Calculation results for crystals that contain bromine, effective electron mass and volume per atom

GPAW was used with r2SCAN+D3(BJ) to calculate the effective electron mass and volume per atom of 11 crystals that contain bromine. The table gives the results.

| crystal | electron mass (mₑ) | volume per atom (Å³) |
|---|---|---|
| CsSnI2Br (P4/mmm) | 0.1 | 44.7 |
| CsGeI2Br (P4/mmm) | 0.1 | 38.8 |
| Mg2AsBr (R3m) | 0.2 | 28.0 |
| CsPbBr3 (cubic perovskite) | 0.2 | 41.0 |
| K2SnI4BrCl (I4mm) | 0.3 | 37.6 |
| Rb2SnI4BrCl (I4mm) | 0.3 | 38.9 |
| CuBr (rock salt) | 0.3 | 18.9 |
| RbBr (rock salt) | 0.4 | 40.4 |
| BeBr2 (Ibam) | 0.5 | 26.5 |
| Be2BrCl3 (Cm) | 0.6 | 22.8 |
| BrF3 (Cmc2_1) | 1.4 | 15.7 |

The crystals that contain caesium number 3. They have a mean effective electron mass of 0.1 mₑ. For the rest it is 0.5 mₑ. Crystals with a larger volume per atom mostly have a smaller effective electron mass. RbBr and Mg2AsBr break the tendency. With 40.4 Å³, the volume per atom of RbBr is larger than the 28.0 Å³ of Mg2AsBr. Its effective electron mass, 0.4 mₑ, is larger than the 0.2 mₑ of Mg2AsBr.